This table gathers calculated values of volumes per atom for 7 crystals of two elements. The calculations used PBE and were run in VASP 6.6.1. Mean atomic masses are taken from the chemical formulas rather than from the calculations.

| crystal | structure | mean atomic mass (u) | volume per atom (Å³) |
|---|---|---|---|
| TiH5 | Pmmm | 8.82 | 9.5 |
| ScF | P4/nmm | 31.98 | 15.9 |
| ZrO2 | P2_1/c | 41.07 | 12.0 |
| HfO3 | Pm-3n | 56.62 | 8.7 |
| In3C2 | P-3m1 | 73.70 | 18.9 |
| Zr4Cl | P6/mmm | 80.07 | 26.4 |
| Hg3P2 | R32 | 132.74 | 31.7 |

The volume per atom ranges from 8.7 Å³ for HfO3 to 31.7 Å³ for Hg3P2. The mean atomic mass and the volume per atom broadly rise together: where the mean atomic mass is higher, the volume per atom is mostly larger. An exception appears for HfO3 and ScF, where HfO3 has the higher mean atomic mass (56.62 u against 31.98 u) but a smaller volume per atom (8.7 Å³ against 15.9 Å³).